We have now calculated the formation energy and lattice parameter c for 10 crystals of space group P4mm that contain carbon, using PBEsol in the unnamed plane-wave code, and the results are collected in the table.

```
crystal,formation energy (eV/atom),c (Å)
Ti3NbCN3,-1.524,8.53
Nb2Cr2CN,-0.637,7.22
Ti2Nb2CN3,-1.385,8.62
HfTiCN,-1.416,8.86
KTi2PC,-0.438,6.61
Ti3SiCN3,-1.242,8.33
CsTi2PC,-0.439,7.27
TiVCN,-1.138,8.34
ScCoBC,-0.316,7.29
RbTi2PC,-0.429,6.92
```

The lattice parameter c is largest for HfTiCN and smallest for KTi2PC, with values of 8.86 Å and 6.61 Å. Where the lattice parameter c is larger, the formation energy is usually lower.

The trend does not hold for ScCoBC compared with Nb2Cr2CN. With 7.29 Å against 7.22 Å, ScCoBC has the larger lattice parameter c, but its formation energy of −0.316 eV/atom is higher than that of Nb2Cr2CN, which is −0.637 eV/atom. If we take only the 6 crystals that contain nitrogen, their mean lattice parameter c is 8.32 Å, while the rest of the table averages 7.02 Å.